I computed the transverse speed of sound, mean nearest-neighbour distance and longitudinal speed of sound for 19 crystals of space group I4_1/amd with MACE-MPA-0, using MACE 0.3.16, and collect the results in the following table.

| crystal | transverse speed of sound (km/s) | mean nearest-neighbour distance (Å) | longitudinal speed of sound (km/s) |
|---|---|---|---|
| LiInSe2 | 2.005 | 2.7272 | 3.474 |
| TiV | 1.727 | 2.6850 | 4.728 |
| NbWSi4 | 4.606 | 2.6322 | 7.776 |
| WMoSi4 | 4.846 | 2.6104 | 8.118 |
| FeCu | 2.585 | 2.5533 | 5.195 |
| Al2CoRu | 4.083 | 2.5128 | 6.990 |
| Mn3GaCo4 | 3.477 | 2.4854 | 6.127 |
| NaLaO2 | 2.881 | 2.4371 | 5.367 |
| BaLi4N2 | 2.664 | 2.1041 | 4.925 |
| HfO2 | 2.361 | 2.0721 | 5.253 |
| NbBS4 | 3.095 | 2.0232 | 6.288 |
| CaLi4N2 | 4.478 | 2.0210 | 7.809 |
| BaLi2O2 | 2.649 | 2.0032 | 4.929 |
| PdO2 | 2.718 | 2.0010 | 5.641 |
| TiO2 | 3.857 | 1.9578 | 8.175 |
| TaGaO4 | 3.252 | 1.8624 | 6.661 |
| LaAsO4 | 2.671 | 1.8503 | 5.619 |
| SrCrO4 | 2.087 | 1.8203 | 4.658 |
| LaNO4 | 2.113 | 1.5682 | 4.987 |

I find the highest longitudinal speed of sound for TiO2 (8.175 km/s) and the lowest for LiInSe2 (3.474 km/s). In most cases, the crystal with the higher transverse speed of sound also has the higher longitudinal speed of sound.

Not every pair follows this. For NbWSi4 the transverse speed of sound is 4.606 km/s and for TiO2 it is 3.857 km/s, so NbWSi4 has the higher transverse speed of sound, yet the longitudinal speed of sound of NbWSi4, 7.776 km/s, is lower than that of TiO2, 8.175 km/s. Comparing BaLi4N2 with HfO2 gives another exception: although BaLi4N2 has the higher transverse speed of sound, 2.664 km/s against 2.361 km/s, its longitudinal speed of sound (4.925 km/s) is lower than that of HfO2 (5.253 km/s).